Included here are 8 crystals that contain calcium, each with its mean nearest-neighbour distance and density of states near the Fermi level. The calculations were carried out in GPAW at the PBEsol level.

```
crystal   structure  mean nearest-neighbour distance (Å)  DOS within 0.2 eV of the Fermi level (states/eV per atom)
CaTl      CsCl type                                 3.31                                                      0.485
Ca2Sn      P6_3/mmc                                 3.23                                                      0.123
Ca2SnSb        Amm2                                 3.09                                                      0.560
CaPd5        P6/mmm                                 2.71                                                      0.887
CaCu2Ge2     I4/mmm                                 2.57                                                      0.305
CaNiAuP2      I-4m2                                 2.48                                                      0.280
CaCoNiP2      I-4m2                                 2.39                                                      0.718
CaAgO2         Cmme                                 2.19                                                      0.183
```

Of the crystals listed, CaAgO2 has the smallest mean nearest-neighbour distance (2.19 Å) and CaTl the largest (3.31 Å). The mean nearest-neighbour distance of a crystal here gives little indication of its density of states near the Fermi level.